A computational survey of layer spacing and mean nearest-neighbour distance in sheets that contain molybdenum

The table lists the layer spacing and mean nearest-neighbour distance of 10 sheets that contain molybdenum, calculated at the rVV10 level with the unnamed plane-wave code.

| crystal | form | layer spacing (Å) | mean nearest-neighbour distance (Å) |
|---|---|---|---|
| Nb2W2MoS10 | 2 layers | 6.092 | 2.45 |
| MoS2 | 2 layers | 6.197 | 2.44 |
| W2MoS6 | 3 layers | 6.228 | 2.44 |
| PtMoSeS3 | 3 layers | 6.291 | 2.43 |
| ReMoSeS3 | 3 layers | 6.311 | 2.44 |
| TaMoSe4 | 3 layers | 6.444 | 2.59 |
| MoSeS | 3 layers | 6.472 | 2.48 |
| MoSe2 | 2 layers | 6.574 | 2.57 |
| Mo2Te3S | 2 layers | 7.063 | 2.60 |
| WMoTe4 | 4 layers | 7.124 | 2.77 |

- The largest layer spacing in the table, 7.124 Å, belongs to WMoTe4, and the smallest, 6.092 Å, to Nb2W2MoS10.
- In general, the layer spacing is larger where the mean nearest-neighbour distance is larger, although the relation is not strict.
- A counterexample is given by Nb2W2MoS10 and PtMoSeS3. With a mean nearest-neighbour distance of 2.45 Å, Nb2W2MoS10 exceeds PtMoSeS3 (2.43 Å) in this respect, but its layer spacing, 6.092 Å, is smaller than the 6.291 Å found for PtMoSeS3.
- The mean layer spacing is 6.379 Å for the 7 crystals that contain sulfur and 6.714 Å for all others.